## Table of volume per atom, shear modulus and bulk modulus for crystals that contain sodium

The table lists the volume per atom, shear modulus and bulk modulus of 13 crystals that contain sodium, calculated with SevenNet-l3i5 in SevenNet.

| crystal | volume per atom (Å³) | shear modulus (GPa) | bulk modulus (GPa) |
|---|---|---|---|
| Na2TaZnO4 (P-6m2) | 14.44 | 15 | 63.10 |
| NaAgSe (P4/nmm) | 24.23 | 10 | 35.14 |
| NaCuF2 (P4/mmm) | 12.10 | 14 | 62.86 |
| Na2LiGa3Se3S3 (P31c) | 20.18 | 11 | 48.80 |
| NaAlS2 (P3m1) | 24.25 | 11 | 32.10 |
| Na4SiGeS5O (Cm) | 23.38 | 11 | 26.86 |
| NaScPd6O8 (Pm-3) | 12.13 | 32 | 147.29 |
| Na3CaLaSe4 (P-43m) | 32.85 | 10 | 36.63 |
| NaLiTa2O6 (Cmmm) | 11.96 | 100 | 137.51 |
| NaEuCd2 (P4/mmm) | 30.02 | 8 | 15.28 |
| NaNb2CuO6 (R3) | 11.97 | 35 | 132.31 |
| Na2VZnO4 (P-6m2) | 13.39 | 14 | 65.69 |
| NaTi2BiO6 (P4/mmm) | 11.86 | 76 | 180.98 |

NaLiTa2O6 has the highest shear modulus in the set, 100 GPa, while NaEuCd2 has the lowest shear modulus, 8 GPa. Crystals with a larger volume per atom tend to have a lower shear modulus.

Na2TaZnO4 has a larger volume per atom than NaCuF2, 14.44 Å³ against 12.10 Å³. Its shear modulus is nevertheless higher, 15 GPa against 14 GPa. With a volume per atom of 12.13 Å³, NaScPd6O8 is close to NaLiTa2O6 at 11.96 Å³. The shear modulus of NaScPd6O8, 32 GPa, differs clearly from the 100 GPa of NaLiTa2O6. The mean shear modulus is 40 GPa for the 7 crystals that contain oxygen and 11 GPa for the others.